The minimum optical phonon frequency, maximum zone-centre phonon frequency without LO shift and lattice parameter a given here for 9 crystals of space group Fm-3m that contain oxygen are results of MACE-MPA-0 calculations run in MACE.

| crystal | min. optical phonon at Γ (cm⁻¹) | max. phonon at Γ, no LO shift (cm⁻¹) | a (Å) |
|---|---|---|---|
| KBa2BrO6 | 28.9 | 629.7 | 8.52 |
| CsLaTa2O6 | -97.3 | 693.9 | 8.20 |
| Ba2SnPbO6 | -108.0 | 671.2 | 8.53 |
| HfRuSn2O6 | -156.8 | 785.3 | 8.13 |
| BaCaSn2O6 | -194.0 | 756.4 | 8.26 |
| La2AlRuO6 | -207.2 | 712.2 | 7.80 |
| SrCa2IrO6 | -233.8 | 808.9 | 8.47 |
| La2YAlO6 | -251.9 | 785.2 | 8.08 |
| LuYAl2O6 | -300.6 | 881.5 | 7.37 |

Among these crystals, the lattice parameter a is largest for Ba2SnPbO6 (8.53 Å) and smallest for LuYAl2O6 (7.37 Å). The minimum optical phonon frequency and the lattice parameter a tend to rise together across the table.

The tendency does not hold for HfRuSn2O6 and SrCa2IrO6. Although HfRuSn2O6 has a higher minimum optical phonon frequency, -156.8 cm⁻¹ against -233.8 cm⁻¹, its lattice parameter a of 8.13 Å is smaller than the 8.47 Å of SrCa2IrO6. Averaged over the 3 crystals that contain aluminium, the lattice parameter a is 7.75 Å. The remaining crystals average 8.35 Å.

Phonon frequencies below zero in this table stand for imaginary frequencies. Their presence means that the structure is not stable as given.